Calculated density and minimum direct gap of crystals of space group P-4m2

For 10 crystals of space group P-4m2, the density and minimum direct gap were calculated in GPAW at the RPBE level and are listed in the table. Densities from RPBE are usually slightly too low, because the calculated volumes are slightly larger than measured.

| crystal | density (g/cm³) | minimum direct gap (eV) |
|---|---|---|
| ZrHf3O8 | 8.953 | 4.3 |
| LaNbO4 | 6.197 | 2.0 |
| HgPbS2 | 5.971 | 1.1 |
| NbAlO4 | 4.929 | 2.2 |
| MgHgS2 | 4.643 | 1.2 |
| GaAlSb2 | 4.570 | 0.3 |
| Ga2AsP | 4.393 | 0.7 |
| AlInP2 | 3.530 | 1.5 |
| Si3Sn | 3.454 | 0.6 |
| Si3Ge | 3.004 | 0.8 |

Crystals with a larger minimum direct gap mostly have a higher density as well. The tendency does not hold for Si3Ge and GaAlSb2. With a minimum direct gap of 0.8 eV against 0.3 eV, Si3Ge still has a density of 3.004 g/cm³, which is lower than the 4.570 g/cm³ of GaAlSb2. AlInP2 and HgPbS2 form a further exception. AlInP2's minimum direct gap is larger, at 1.5 eV against 1.1 eV, and still its density is lower: 3.530 g/cm³ against 5.971 g/cm³ for HgPbS2. Of all entries, ZrHf3O8 reaches the highest density with 8.953 g/cm³, while Si3Ge stays at 3.004 g/cm³, the lowest value listed. The mean density is 6.693 g/cm³ for the 3 crystals that contain oxygen and 4.224 g/cm³ for all others.